Calculated minimum direct gap and formation energy of crystals of space group R3c

This table collects calculated minimum direct gap and formation energy for 11 crystals of space group R3c, obtained with PBEsol in SIESTA.

\begin{tabular}{lrr}
\hline
crystal & minimum direct gap (eV) & formation energy (eV/atom) \\
\hline
NaNbS3 & 0.752 & -1.03 \\
YScO3 & 4.574 & -3.71 \\
LiTaSe3 & 0.795 & -0.78 \\
LuYO3 & 4.247 & -3.70 \\
NaNbSe3 & 0.709 & -0.76 \\
NbAgS3 & 0.455 & -0.59 \\
ScAlO3 & 4.812 & -3.42 \\
LaYO3 & 4.425 & -3.63 \\
TaAgS3 & 0.864 & -0.62 \\
NaSbS3 & 0.262 & -0.36 \\
LaWN3 & 1.181 & -1.40 \\
\hline
\end{tabular}

ScAlO3 has the largest minimum direct gap in the set, 4.812 eV, while NaSbS3 has the smallest minimum direct gap, 0.262 eV. The minimum direct gap tends to fall as the formation energy rises across the table. ScAlO3 and LuYO3 are one exception to this tendency: ScAlO3 has the higher formation energy (-3.42 eV/atom against -3.70 eV/atom), yet its minimum direct gap is larger (4.812 eV against 4.247 eV). Crystals that contain oxygen, 4 in number, have a mean minimum direct gap of 4.514 eV, while the rest average 0.717 eV.